Crystals of space group Imm2: maximum atomic spin moment, volume per atom and density

The maximum atomic spin moment, volume per atom and density given here for 8 crystals of space group Imm2 are computed values. They come from LDA calculations carried out with the unnamed plane-wave code.

| crystal | max. spin moment of an atom (μB) | volume per atom (Å³) | density (g/cm³) |
|---|---|---|---|
| FeCoNi | 2.26 | 10.2 | 9.4 |
| TiNbV2O8 | 0.97 | 10.1 | 5.1 |
| CuRhF8 | 0.76 | 11.5 | 4.6 |
| HfTiV2O8 | 0.75 | 10.2 | 6.2 |
| ZrTiV2O8 | 0.73 | 10.3 | 5.0 |
| BaSrRu2O6 | 0.58 | 11.9 | 7.3 |
| BaRu2PbO6 | 0.57 | 12.0 | 8.9 |
| BaCaRu2O6 | 0.29 | 11.6 | 6.8 |

The volume per atom of BaRu2PbO6 is the largest in this set, at 12.0 Å³. At the other end, TiNbV2O8 has a volume per atom of 10.1 Å³. Crystals with a larger maximum atomic spin moment tend to have a smaller volume per atom. The trend is not strict. The trend does not hold for FeCoNi and TiNbV2O8. FeCoNi has a larger maximum atomic spin moment than TiNbV2O8 (2.26 μB and 0.97 μB). Its volume per atom of 10.2 Å³ is still larger than the 10.1 Å³ of TiNbV2O8.

Measured volumes are usually slightly larger than those from LDA. The calculated densities are correspondingly slightly higher than measured ones.